**Elastic constant C33 and elastic constant C13 for crystals of space group P4mm**

Below are elastic constant C33 and elastic constant C13 for 8 crystals of space group P4mm. The values were computed with PET-OMat-S, using UPET 0.3.1.

```
crystal      C33 (GPa)  C13 (GPa)
Ti2Ta2NiIr5      407.8      160.1
Cd2Fe3Co3C2      304.9      107.1
MnFe3Ni2Pd2      182.7       86.1
HfTiAg3          166.6       90.1
Al3AgPtRh        158.4      118.9
Mn3Rh3Sn2        141.6       87.8
Cd3CoAgPd3       119.5       86.2
Zn2PbAsP          73.9       31.9
```

Elastic constant C13 and elastic constant C33 tend to rise together: where elastic constant C13 is higher, elastic constant C33 is mostly higher. Compare Al3AgPtRh and MnFe3Ni2Pd2: elastic constant C13 118.9 GPa against 86.1 GPa, elastic constant C33 158.4 GPa against 182.7 GPa. Here the higher elastic constant C13 comes with an elastic constant C33 that is lower. Elastic constant C13: maximum 160.1 GPa (Ti2Ta2NiIr5), minimum 31.9 GPa (Zn2PbAsP).